For 16 point defects in crystals that contain antimony, the table gives the maximum shift of a host atom, outward shift of the neighbours and defect formation energy as calculated with PET-MAD-S 1.6 in UPET.

```
crystal	crystal structure	defect	max. shift of a host atom (Å)	mean outward shift of neighbours (Å)	defect formation energy (eV)
InSb	zinc blende	Sb vacancy, cell of 31 atoms	0.44	-0.4	2.279
Al2BiSb	P-4m2	Al-on-Bi antisite, cell of 32 atoms	0.19	-0.2	2.058
BiSb3Te2Se4	–	Se vacancy (site 1 of 4), sheet, cell of 19 atoms	0.19	-0.1	1.399
LaScSb	I4/mmm	Sc-on-La antisite, cell of 30 atoms	0.09	-0.1	0.827
IrSb3	Im-3	Ir vacancy, cell of 31 atoms	0.10	-0.1	1.965
In2SbAs	P-4m2	As-on-In antisite (next to 4 As), cell of 32 atoms	0.05	0.0	1.886
Ga3BSbP3	P3m1	P-on-Ga antisite (site 2 of 3), cell of 32 atoms	0.08	0.0	2.661
Ga2In2SbAs3	R3m	As-on-In antisite (next to 3 As and 1 Sb), cell of 32 atoms	0.06	0.0	1.740
Sr2Pd4SbAs2P	P4mm	Sr vacancy (17-fold site), cell of 29 atoms	0.12	0.0	3.458
La4BiSb3	Pm-3m	Bi-on-Sb antisite, cell of 32 atoms	0.04	0.0	0.463
ThSb2	Cmme	Sb vacancy (5-fold site), +1.5% biaxial strain in the (110) plane, cell of 23 atoms	0.09	0.1	2.504
Al2SbP	R3m	P-on-Al antisite (next to 3 P and 1 Sb), cell of 28 atoms	0.14	0.1	2.844
Ag6SnSb	Pmm2	Sb-on-Ag antisite (site 3 of 4), cell of 32 atoms	0.20	0.1	1.036
AlGaSbAs	R3m	As-on-Ga antisite, cell of 28 atoms	0.09	0.1	1.675
AlGaIn2Sb4	P-4m2	In-on-Ga antisite, cell of 32 atoms	0.13	0.1	-0.037
GaIn4Sb3P2	R3m	In-on-P antisite (next to 1 Ga and 3 In), cell of 30 atoms	0.19	0.1	2.083
```

The defect formation energy does not follow the maximum shift of a host atom in any evident way in this table. Highest value of maximum shift of a host atom: the Sb vacancy in InSb, 0.44 Å. Lowest value: the Bi-on-Sb antisite in La4BiSb3, 0.04 Å.